All values below are calculated results, not measurements: distance to the site's neighbours, maximum gap near the Fermi level and change in volume per atom of 10 point defects in crystals that contain oxygen, obtained with PBE using Quantum ESPRESSO.

| crystal | crystal structure | defect | mean distance to neighbours (Å) | max. gap near the Fermi level (eV) | change in volume (%) |
|---|---|---|---|---|---|
| LaYTa2O8 | P2 | 12.5% Cl | 2.497 | 3.9 | 17.323 |
| Mg2GeSnO6 | R3 | Bi-doped, cell of 40 atoms | 2.244 | 1.4 | 1.455 |
| MgZn2CdO4 | Pm | 6.25% F | 2.242 | 0.6 | 1.600 |
| NaLiAl2O4 | Pc | Zn-doped, cell of 32 atoms | 2.212 | 2.9 | 2.318 |
| NaLiNb2O6 | R3 | Mg-doped, cell of 40 atoms | 2.172 | 2.9 | -0.550 |
| BaZrO3 | cubic perovskite | Sb-doped, cell of 35 atoms | 2.160 | 2.3 | 0.715 |
| TiO2 | I4_1/amd | 25% N, +2.4% biaxial strain in the (001) plane | 1.992 | 0.8 | 1.151 |
| Li2CuW2O8 | P-1 | 12.5% N | 1.933 | 2.0 | -0.526 |
| Zr3GeO8 | I-42m | 16.7% V | 1.856 | 2.0 | -1.701 |
| PbTiO3 | P4mm | 10% Al | 1.806 | 2.3 | 0.402 |

Distance to the site's neighbours ranges from 1.806 Å for PbTiO3 with 10% Al to 2.497 Å for LaYTa2O8 with 12.5% Cl. As a rule, distance to the site's neighbours and change in volume per atom go up together here: a larger distance to the site's neighbours mostly comes with a larger change in volume per atom.

Bi-doped Mg2GeSnO6 goes against this: its distance to the site's neighbours is larger than that of Zn-doped NaLiAl2O4 (2.244 Å against 2.212 Å), yet its change in volume per atom is smaller (1.455 % against 2.318 %). Mg-doped NaLiNb2O6 and TiO2 with 25% N are another exception: Mg-doped NaLiNb2O6 has the larger distance to the site's neighbours (2.172 Å against 1.992 Å), yet its change in volume per atom is smaller (-0.550 % against 1.151 %).